## Table of lattice parameter a and band gap for crystals of space group Imm2

The values of lattice parameter a and band gap in this table are calculated, not measured. They come from PBE+D3 runs in GPAW 26.7.0 for 7 crystals of space group Imm2. The mean atomic mass is not a calculated result. It follows from the formula.

```
crystal      a (Å)  mean atomic mass (u)  band gap (eV)
AlIn2SbAs2  4.3247                 88.04          0.000
Ga3Sb2As    4.2619                 87.94          0.000
Al2GaAs3    4.0408                 58.08          1.329
Ga3As2P     4.0016                 65.00          0.691
Al2GaAsP2   3.9342                 43.43          1.466
AlGa4P5     3.8951                 46.07          1.645
Al2GaP3     3.8859                 36.10          1.639
```

Averaged over the 4 crystals that contain phosphorus, the band gap is 1.360 eV. Averaged over all others, it is 0.443 eV. Sorting by lattice parameter a roughly sorts by band gap in the opposite direction. The match is not exact. Al2GaAs3 has a larger lattice parameter a than Ga3As2P, at 4.0408 Å against 4.0016 Å. Yet its band gap is larger, at 1.329 eV against 0.691 eV.